**Crystals that contain zirconium: computed longitudinal speed of sound, transverse speed of sound and effective electron mass**

PBEsol calculations with VASP were performed for 7 crystals that contain zirconium, and the resulting longitudinal speed of sound, transverse speed of sound and effective electron mass are given in the table.

```
crystal            structure  longitudinal speed of sound (km/s)  transverse speed of sound (km/s)  electron mass (mₑ)
Zr2CdHgS6                R32                               4.862                               2.2               0.389
Ca2ZrSnS6             P2_1/c                               5.498                               3.0               0.492
ZrHf3O8                 P2/m                               6.562                               3.5               0.885
BaZrO3      cubic perovskite                               6.849                               4.0               0.475
ZrHfTiSiO8                P2                               7.129                               3.4               1.028
ZrNbNO3                 P2_1                               7.659                               4.1               2.407
ZrHfTiSiO8              Imm2                               7.728                               4.1               1.237
```

As a general tendency, crystals whose effective electron mass is larger also have a higher longitudinal speed of sound. One counterexample is found in Ca2ZrSnS6, whose effective electron mass is larger than that of BaZrO3 (0.492 mₑ against 0.475 mₑ) while its longitudinal speed of sound is lower (5.498 km/s against 6.849 km/s). Among the crystals listed, ZrNbNO3 exhibits the largest effective electron mass, at 2.407 mₑ, while Zr2CdHgS6 exhibits the smallest, at 0.389 mₑ.